## Results for crystals of space group P2_1/m that contain oxygen: density and formation energy

I've put the density and formation energy of 11 crystals of space group P2_1/m that contain oxygen into the table below. The figures come from SevenNet-l3i5 calculations run in SevenNet. The mean atomic mass isn't a calculated result, of course: it follows directly from the formula.

| crystal | density (g/cm³) | formation energy (eV/atom) | mean atomic mass (u) |
|---|---|---|---|
| HfSnO4 | 8.364 | -2.510 | 60.2 |
| PbSO3 | 6.129 | -1.301 | 57.5 |
| SrTeO3 | 5.119 | -1.944 | 52.6 |
| TaNbO5 | 5.894 | -2.684 | 50.6 |
| Zr2N2O | 5.745 | -1.995 | 45.3 |
| BaCNClO | 3.520 | -1.620 | 43.0 |
| MgGe3O4 | 4.695 | -1.407 | 38.3 |
| ZrGeO4 | 5.263 | -2.384 | 38.0 |
| Li2TaNbGe2O10 | 4.835 | -2.251 | 37.1 |
| SrSO3 | 3.745 | -2.174 | 33.5 |
| ZrSiO4 | 4.574 | -2.891 | 30.6 |

The density is highest for HfSnO4, at 8.364 g/cm³, and lowest for BaCNClO, at 3.520 g/cm³. There is a general tendency for the mean atomic mass to be higher where the density is higher. Li2TaNbGe2O10 has a higher density than BaCNClO (4.835 g/cm³ against 3.520 g/cm³), but its mean atomic mass, 37.1 u, is lower than that of BaCNClO, 43.0 u. BaCNClO is the less dense of the two even though its atoms are heavier. The reason is that they take up more room, 20.268 Å³ per atom against 12.728 Å³ for Li2TaNbGe2O10. There's a further case with Zr2N2O and SrTeO3. Of the two, Zr2N2O has the higher density, 5.745 g/cm³ compared with 5.119 g/cm³, but its mean atomic mass of 45.3 u is lower than the 52.6 u of SrTeO3. You might expect SrTeO3 to be denser than Zr2N2O, given its heavier atoms. It isn't, because they are spread out more (17.076 Å³ per atom against 13.092 Å³).